### Lattice parameter a, band gap and effective electron mass of crystals of space group Cmm2

The table lists the lattice parameter a, band gap and effective electron mass of 16 crystals of space group Cmm2, as calculated with PBE in VASP.

| crystal | a (Å) | band gap (eV) | electron mass (mₑ) |
|---|---|---|---|
| HfGeSn2O8 | 6.7097 | 1.530 | 0.26 |
| Zn3CdTeSe2S | 8.3120 | 0.789 | 0.09 |
| NbAu3Se2S2 | 8.3691 | 0.429 | 0.22 |
| ZrGeSn2O8 | 6.7257 | 1.594 | 0.28 |
| SrZrAg2Te4 | 9.0073 | 1.051 | 0.54 |
| ZrHfSi2O8 | 6.4100 | 2.881 | 1.96 |
| ZrHf2SiO8 | 6.6631 | 2.610 | 0.75 |
| Cs3Rb2KBr3Cl3 | 5.9022 | 4.234 | 0.35 |
| TiGeSn2O8 | 6.6503 | 1.669 | 0.90 |
| Zn6Cd2Te2SeS5 | 8.1656 | 0.840 | 0.11 |
| YAlGa2N4 | 6.7526 | 1.566 | 0.22 |
| Zn2BeCdTe2Se2 | 8.4341 | 1.116 | 0.11 |
| Rb2K2SeS4 | 9.3740 | 1.413 | 1.76 |
| MgCd3Se2S2 | 8.4895 | 1.182 | 0.13 |
| Zn3CdTe2Se2 | 8.5800 | 0.648 | 0.07 |
| SrZrAg2S4 | 9.0913 | 1.143 | 0.57 |

As a rule, crystals whose effective electron mass is larger also have a larger band gap. One departure is seen for Rb2K2SeS4, whose effective electron mass of 1.76 mₑ is larger than the 0.35 mₑ of Cs3Rb2KBr3Cl3, while its band gap of 1.413 eV is smaller than the 4.234 eV of Cs3Rb2KBr3Cl3. A steady fall of the effective electron mass is found along the series TiGeSn2O8 0.90 mₑ, ZrGeSn2O8 0.28 mₑ, HfGeSn2O8 0.26 mₑ, where only one element changes down a group.